The band gaps of crystals of space group R-3c

For 14 crystals of space group R-3c, we calculated the band gaps with r2SCAN+rVV10, using VASP 6.6.1. The results are collected in the table below. The crystal structures had been relaxed with r2SCAN before these calculations. We include the mean atomic mass for reference. It is obtained from the formula, not computed.

| crystal | mean atomic mass (u) | band gap (eV) |
|---|---|---|
| MnCO3 | 23 | 3.378 |
| CdCO3 | 34 | 3.362 |
| LaCrO3 | 48 | 2.407 |
| TaAgO3 | 67 | 2.227 |
| In2O3 | 56 | 1.728 |
| FeBO3 | 23 | 1.672 |
| LaCrS3 | 57 | 0.720 |
| Fe2O3 | 32 | 0.281 |
| LaCrSe3 | 86 | 0.218 |
| Ti3N2 | 34 | 0.000 |
| AgNO3 | 34 | 0.000 |
| TiBiO3 | 61 | 0.000 |
| Zr3N2 | 60 | 0.000 |
| AgPO3 | 37 | 0.000 |

Going down the group in the series LaCrO3 2.407 eV, LaCrS3 0.720 eV, LaCrSe3 0.218 eV, the band gap falls at every step. Comparing the band gap with the mean atomic mass, no clear trend emerges across these crystals. Averaged over the 3 crystals that contain nitrogen, the band gap is 0.000 eV. For the remaining crystals it is 1.454 eV.